**Calculated band gap and refractive index of crystals of space group C222_1**

Using VASP 6.6.1, I obtained the band gap and refractive index of 6 crystals of space group C222_1 at the PBE level. These calculated values are listed in the table. The mean atomic mass follows from the formula and does not depend on the calculations.

| crystal | band gap (eV) | mean atomic mass (u) | long-wavelength refractive index |
|---|---|---|---|
| SiO2 | 5.52 | 20.03 | 1.5 |
| SnSiO4 | 2.94 | 35.13 | 1.6 |
| GeO2 | 3.24 | 34.88 | 1.7 |
| GeSnF4 | 3.62 | 44.56 | 1.7 |
| SnO2 | 2.04 | 50.24 | 1.7 |
| TiO2 | 3.26 | 26.62 | 1.8 |

Of the crystals in the table, SiO2 has the largest band gap, 5.52 eV, and SnO2 has the smallest, 2.04 eV. As a rule, though not without exception, a crystal with a larger band gap has a lower mean atomic mass here. The trend breaks down for GeSnF4 relative to GeO2. Its band gap is larger, at 3.62 eV against 3.24 eV, but its mean atomic mass is higher, at 44.56 u against 34.88 u. Along SiO2 5.52 eV, GeO2 3.24 eV, SnO2 2.04 eV, where one element descends its group, each step brings a drop in the band gap.